Crystals that contain tellurium: mean nearest-neighbour distance and formation energy

For 9 crystals that contain tellurium, the table gives the mean nearest-neighbour distance and formation energy as calculated with LDA in VASP.

| crystal | structure | mean nearest-neighbour distance (Å) | formation energy (eV/atom) |
|---|---|---|---|
| SnTe2 | Fd-3m | 2.97 | -0.086 |
| BiSb3Te4S2 | Cm | 2.84 | -0.199 |
| Bi4Te3S3 | P2/m | 2.84 | -0.285 |
| ZrTiTe4 | P-3m1 | 2.80 | -0.804 |
| KTlTeCl6 | R-3m | 2.72 | -1.189 |
| Sc2GeTe2Se2 | Imm2 | 2.68 | -0.991 |
| HfTeS | P6_3mc | 2.63 | -1.098 |
| TiTeS | P6_3mc | 2.51 | -0.990 |
| Bi4TeSO4 | Cmmm | 2.50 | -1.188 |

SnTe2 has the highest formation energy in the table, -0.086 eV/atom, and KTlTeCl6 the lowest, -1.189 eV/atom. In most cases, a crystal with a larger mean nearest-neighbour distance also has a higher formation energy. The tendency does not hold for KTlTeCl6 and TiTeS: KTlTeCl6 has the larger mean nearest-neighbour distance, 2.72 Å against 2.51 Å, but a lower formation energy, -1.189 eV/atom against -0.990 eV/atom.